Crystals that contain indium and their calculated density and formation energy

Using UPET 0.3.1 with PET-OMAD-S, we computed the density and formation energy of 15 crystals that contain indium, and the table reports the results.

| crystal | density (g/cm³) | formation energy (eV/atom) |
|---|---|---|
| InCu (CsCl type) | 8.892 | 0.1445 |
| InSb (CsCl type) | 7.581 | 0.0870 |
| GaInP2 (C2/m) | 5.576 | -0.0353 |
| AlIn5B2P8 (Pm) | 4.351 | -0.0702 |
| GaInSbP (Ima2) | 5.223 | -0.1309 |
| YIn5N6 (P2/m) | 8.035 | -0.1906 |
| Al3In2Sb2As3 (Cm) | 4.725 | -0.2136 |
| Ga3In2SbAs4 (Cm) | 5.503 | -0.2172 |
| AlGa2InAs4 (Cm) | 5.009 | -0.2989 |
| AlGa3InAs5 (Cm) | 5.064 | -0.3020 |
| InCdSbS4 (I-4) | 4.292 | -0.3296 |
| Ga5InAs2P4 (P1) | 4.689 | -0.3322 |
| Al3InAs3P (Pmm2) | 3.997 | -0.3866 |
| Al3InAs2P2 (Fmm2) | 3.716 | -0.4165 |
| Sc4InN5 (C2/m) | 5.303 | -1.6258 |

A higher formation energy is mostly accompanied by a higher density in this set, though not in every case. Compared with Sc4InN5, AlIn5B2P8 has a higher formation energy (-0.0702 eV/atom versus -1.6258 eV/atom) but a density that is lower (4.351 g/cm³ versus 5.303 g/cm³), contrary to the general tendency.